Calculated elastic constant C44, elastic constant C13 and elastic constant C33 of crystals of three elements

SIESTA calculations with LDA supplied the elastic constant C44, elastic constant C13 and elastic constant C33 of the 18 crystals of three elements tabulated below.

| crystal | C44 (GPa) | C13 (GPa) | C33 (GPa) |
|---|---|---|---|
| ZrTaC2 (P4/mmm) | 188.6 | 119 | 679.8 |
| BSbO4 (I4_1/amd) | 125.6 | 163 | 575.0 |
| BaZrN2 (R-3m) | 88.6 | 81 | 363.9 |
| CdAgN (P-6m2) | 16.0 | 55 | 291.1 |
| HgCdSe2 (P4/mmm) | 22.9 | 46 | 151.2 |
| ZnHgS2 (P6_3mc) | 18.3 | 52 | 127.3 |
| Ga3As2P (I-4m2) | 60.7 | 56 | 123.4 |
| NaCuS (P4/nmm) | 31.6 | 44 | 102.3 |
| InAlSb2 (P3m1) | 23.5 | 29 | 98.7 |
| LiSnPb (P6_3/mmc) | 3.9 | 9 | 90.4 |
| In3As2P (I-4m2) | 39.1 | 50 | 89.0 |
| AgGaS2 (I-42d) | 24.2 | 68 | 88.0 |
| Al2BiAs (P-4m2) | 39.2 | 43 | 85.4 |
| Ba4Bi2O (I4/mmm) | 16.0 | 24 | 70.3 |
| HfMoS4 (P-6m2) | 11.4 | 14 | 63.4 |
| BiSbTe3 (R3m) | 43.0 | 35 | 61.2 |
| LiInS2 (P3m1) | 11.3 | 24 | 60.1 |
| KLiSe (P4/nmm) | 15.4 | 22 | 49.8 |

Crystals with a higher elastic constant C44 tend to have a higher elastic constant C13 as well. Compared with CdAgN, BiSbTe3 has a higher elastic constant C44, 43.0 GPa against 16.0 GPa. Even so, its elastic constant C13 of 35 GPa is lower than that of CdAgN, 55 GPa. Another exception is formed by Al2BiAs and ZnHgS2, since Al2BiAs combines the higher elastic constant C44 (39.2 GPa, versus 18.3 GPa for ZnHgS2) with an elastic constant C13 that is lower (43 GPa, versus 52 GPa). Between LiSnPb, at 3.9 GPa, and ZrTaC2, at 188.6 GPa, lie all other elastic constants C44 of the table.